### Calculated minimum direct gap and effective electron mass of crystals of three elements

Table contents: minimum direct gap and effective electron mass of 15 crystals of three elements, from PBEsol calculations performed with CP2K. All structures had been relaxed with r2SCAN prior to these calculations. Mean atomic mass is determined by the formula and was not computed.

| crystal | minimum direct gap (eV) | mean atomic mass (u) | electron mass (mₑ) |
|---|---|---|---|
| Y5GaN6 (Amm2) | 0.663 | 49.86 | 0.285 |
| Rb2SnBr6 (Fm-3m) | 1.127 | 85.45 | 0.318 |
| ZrCdN2 (P3m1) | 1.237 | 57.91 | 0.242 |
| SiSn3O8 (P2/m) | 1.274 | 42.68 | 0.207 |
| Hf3GeO8 (Pmmm) | 1.519 | 61.34 | 0.348 |
| TaVO5 (P2_1/m) | 1.729 | 44.56 | 2.399 |
| Si2SnN4 (Imma) | 1.782 | 32.99 | 0.366 |
| Hf2N2O (C2/c) | 2.129 | 80.20 | 0.738 |
| SnSiO4 (P-6m2) | 2.755 | 35.13 | 0.530 |
| CaTeO4 (Cmcm) | 2.809 | 38.61 | 0.476 |
| Li3YBr6 (Fm-3m) | 2.926 | 58.91 | 0.419 |
| Li7SbO6 (R3) | 3.805 | 19.02 | 0.658 |
| Zr3HfO8 (P1) | 4.045 | 48.35 | 1.792 |
| SiGeO4 (P2_1) | 4.429 | 27.45 | 0.536 |
| LiBO2 (P2_1/c) | 5.642 | 12.44 | 0.628 |

LiBO2 has the largest minimum direct gap in the table (5.642 eV), and Y5GaN6 has the smallest minimum direct gap (0.663 eV). Crystals with a larger effective electron mass tend to have a larger minimum direct gap. For TaVO5 and Li3YBr6 the trend does not hold: TaVO5 has the larger effective electron mass (2.399 mₑ, 0.419 mₑ for Li3YBr6), and its minimum direct gap of 1.729 eV is smaller than the 2.926 eV of Li3YBr6. Averaged over the 3 crystals that contain lithium, the minimum direct gap is 4.124 eV. The other crystals average 2.125 eV.